**The ionisation energy and band gap of films with (110) faces**

The table lists the ionisation energy and band gap of 6 films with (110) faces. The values were calculated with LDA in VASP 6.6.1. All structures were first relaxed with PBEsol. The values were then calculated on these structures.

\begin{tabular}{lrrrr}
\hline
crystal & crystal structure & film & ionisation energy (eV) & band gap (eV) \\
\hline
SiO2(110) & C222\_1 & 4.4 Å & 8.67 & 5.38 \\
InN(110) & zinc blende & 3.5 Å & 5.79 & 1.15 \\
MgO(110) & rock salt & 11.9 Å & 4.97 & 2.12 \\
SnC(110) & zinc blende & 8.9 Å, H-capped & 4.67 & 1.74 \\
GeSn(110) & zinc blende & 10.8 Å, H-capped & 4.55 & 0.39 \\
SiGe(110) & zinc blende & 17.6 Å, H-capped & 4.53 & 0.74 \\
\hline
\end{tabular}

Most crystals with a higher ionisation energy also show a larger band gap. The tendency does not hold for InN(110) and MgO(110). The ionisation energy of InN(110) is higher: 5.79 eV against 4.97 eV. But its band gap is smaller: 1.15 eV against 2.12 eV. Of the crystals in the table, SiO2(110) has the largest band gap, at 5.38 eV. GeSn(110) has the smallest, at 0.39 eV.